## Table of net spin moment per atom and density of states near the Fermi level for films that contain cobalt

The net spin moment per atom and density of states near the Fermi level given below were computed for 9 films that contain cobalt at the r2SCAN level, with the unnamed plane-wave code used for all runs. Prior to these calculations, the geometries were relaxed using another method, PBE.

| crystal | crystal structure | film | net moment per atom (μB) | DOS within 0.2 eV of the Fermi level (states/eV per atom) |
|---|---|---|---|---|
| TiAl2CoPt2(010) | Amm2 | 3.9 Å | 0.07 | 0.748 |
| Al6Co5Ni5Cu4(110) | – | 10 Å, Cu at the surface | 0.29 | 0.524 |
| CoSi(110) | CsCl type | 5.9 Å | 0.34 | 0.430 |
| Co2Pt3Ir(11-20) | – | 8 Å, Ir at the surface | 0.97 | 0.929 |
| CrCo2Si(110) | Heusler | 8.0 Å | 1.01 | 0.715 |
| CoRh(10-10) | R-3m | 4.6 Å | 1.63 | 0.891 |
| Fe3CoNiPt(010) | Amm2 | 7.4 Å | 2.02 | 0.858 |
| Mn2CoSi(110) | F-43m | 4.0 Å | 2.21 | 0.624 |
| Fe6CoPd(010) | – | 8 Å, Pd at the surface | 2.40 | 0.718 |

The lowest density of states near the Fermi level is obtained for CoSi(110) (0.430 states/eV per atom) and the highest density of states near the Fermi level for Co2Pt3Ir(11-20) (0.929 states/eV per atom). When net spin moment per atom is compared with density of states near the Fermi level, no clear pattern is found for these crystals. Averaged over the 3 crystals that contain platinum, the density of states near the Fermi level comes to 0.845 states/eV per atom, while the other crystals give a mean of 0.650 states/eV per atom.